Minimum direct gaps for a set of crystals of three elements

For this report I calculated the minimum direct gaps of 9 crystals of three elements, using PBEsol in Quantum ESPRESSO, and the results are gathered in the table below. Before these calculations, the structures were relaxed using a different method, PBE. The mean atomic mass was not calculated but simply worked out from each formula.

```json
[
  {"crystal": "MoTeBr (F-43m)", "minimum direct gap (eV)": 0.4, "mean atomic mass (u)": 101.2},
  {"crystal": "SnPb2O4 (I4/mmm)", "minimum direct gap (eV)": 2.0, "mean atomic mass (u)": 85.3},
  {"crystal": "ZnCdTe2 (R3m)", "minimum direct gap (eV)": 0.5, "mean atomic mass (u)": 108.2},
  {"crystal": "Li4AgCl5 (I4/mmm)", "minimum direct gap (eV)": 3.7, "mean atomic mass (u)": 31.3},
  {"crystal": "HfTi3O8 (Pmmm)", "minimum direct gap (eV)": 1.8, "mean atomic mass (u)": 37.5},
  {"crystal": "Cs3PBr6 (Fm-3m)", "minimum direct gap (eV)": 2.5, "mean atomic mass (u)": 90.9},
  {"crystal": "ZrHfO4 (I4_1/a)", "minimum direct gap (eV)": 4.4, "mean atomic mass (u)": 55.6},
  {"crystal": "Rb2SnBr6 (Fm-3m)", "minimum direct gap (eV)": 1.2, "mean atomic mass (u)": 85.5},
  {"crystal": "FeTeSe (Pmn2_1)", "minimum direct gap (eV)": 0.5, "mean atomic mass (u)": 87.5}
]
```

Of the crystals in the table, ZrHfO4 has the largest minimum direct gap (4.4 eV) and MoTeBr has the smallest minimum direct gap (0.4 eV). There is a general tendency for the mean atomic mass to be lower where the minimum direct gap is larger. Cs3PBr6 and HfTi3O8 are a case where the tendency fails, since Cs3PBr6 has the larger minimum direct gap (2.5 eV compared with 1.8 eV) but a mean atomic mass that is higher (90.9 u compared with 37.5 u). The 3 crystals that contain tellurium have a mean minimum direct gap of 0.5 eV, whereas the others have a mean of 2.6 eV.